Computed density, mean nearest-neighbour distance and formation energy, crystals of space group Pm

For 8 crystals of space group Pm, density, mean nearest-neighbour distance and formation energy were calculated with PBE+D3(BJ), using VASP. The results are collected below. The mean atomic masses were not computed but derived from the formulas.

```
crystal      density (g/cm³)  mean nearest-neighbour distance (Å)  mean atomic mass (u)  formation energy (eV/atom)
BiSb3Te2Se4             6.68                                 2.86                   115                       -0.22
Pt2TeSeS2               9.45                                 2.46                   110                       -0.30
VPtTe2Se2               8.33                                 2.56                   110                       -0.36
Sb4Se3SI4               5.77                                 2.79                   105                       -0.49
TiPtTe3S                7.83                                 2.55                   110                       -0.63
TiVTe2Se2               6.39                                 2.57                    85                       -0.70
LuNbS6                  4.87                                 2.31                    58                       -1.14
Mg4Pb2I11Br             5.17                                 2.99                   110                       -1.23
```

Formation energy and density mostly change together, with higher formation energies going along with higher densities. BiSb3Te2Se4 and VPtTe2Se2 go against this. BiSb3Te2Se4 has the higher formation energy (-0.22 eV/atom against -0.36 eV/atom), yet its density, 6.68 g/cm³, is lower than that of VPtTe2Se2, 8.33 g/cm³. Splitting the table by whether the crystals contain selenium gives a mean formation energy of -0.41 eV/atom for those 5 and -1.00 eV/atom for the others. Calculations of this kind do not show whether all of these crystals can be made. Some exist only on paper.